Set out below are the maximum zone-centre phonon frequency without LO shift, elastic constant C12, net spin moment per atom and elastic constant C44 of 10 crystals that contain cobalt. Every value was calculated with the unnamed plane-wave code, using LDA.

```
crystal	structure	max. phonon at Γ, no LO shift (cm⁻¹)	C12 (GPa)	net moment per atom (μB)	C44 (GPa)
FeCo	CsCl type	246	212.1	2.2	156.3
Mn4Co3Pt	P4/mmm	318	128.3	2.0	136.0
Mn4Co3Ni	P4/mmm	320	184.6	2.0	137.7
Mn4FeCo3	P4/mmm	315	215.8	1.8	160.8
MnCoRhGe	F-43m	259	205.6	1.2	111.9
AlCo2Mo	Heusler	336	244.3	0.5	121.2
La2MnCoO6	Fm-3m	699	145.2	0.4	100.2
CaCoNiSn2	I-4m2	254	55.5	0.1	15.2
Sc2AlCo	P4/mmm	290	92.5	0.0	63.0
Sc2GaCo	P4/mmm	276	100.3	0.0	59.7
```

Averaged over the 5 crystals that contain manganese, the net spin moment per atom is 1.5 μB, compared with 0.6 μB for the others. There is a general tendency for the net spin moment per atom to be larger in those crystals whose elastic constant C44 is higher. The tendency does not hold for Mn4FeCo3 and Mn4Co3Pt. Although the elastic constant C44 of Mn4FeCo3 is higher (160.8 GPa as against 136.0 GPa), its net spin moment per atom of 1.8 μB is smaller than the 2.0 μB of Mn4Co3Pt.